Table of net spin moments per atom for crystals of two elements

Calculated values (LDA, GPAW 26.7.0) of the net spin moments per atom for 15 crystals of two elements follow. All calculations use structures relaxed earlier with PBEsol. The mean atomic mass column follows directly from each formula.

| crystal | net moment per atom (μB) | mean atomic mass (u) |
|---|---|---|
| Co5Cu3 (R-3m) | 0.954 | 61 |
| CrSb2 (Pnn2) | 0.000 | 99 |
| MnSe (R-3m) | 0.000 | 67 |
| MnFe2 (C2/m) | 0.000 | 56 |
| Fe3S4 (Fd-3m) | 0.229 | 42 |
| MnIr3 (Cu3Au type) | 0.444 | 158 |
| Co5Ru3 (P3m1) | 0.765 | 75 |
| Co3Cu (P-6m2) | 1.130 | 60 |
| FePd (R-3m) | 1.578 | 81 |
| CrGe (zinc blende) | 1.016 | 62 |
| CoCu (Fd-3m) | 0.732 | 61 |
| MnCd2 (P4/mmm) | 1.064 | 93 |
| MnSn2 (P4/mmm) | 0.949 | 97 |
| FeCo (Cmme) | 2.049 | 57 |
| Fe3N4 (Fd-3m) | 0.376 | 32 |

The mean net spin moment per atom is 1.126 μB among the 5 crystals that contain cobalt and 0.566 μB among the rest. Knowing the net spin moment per atom of a crystal in this table says little about its mean atomic mass.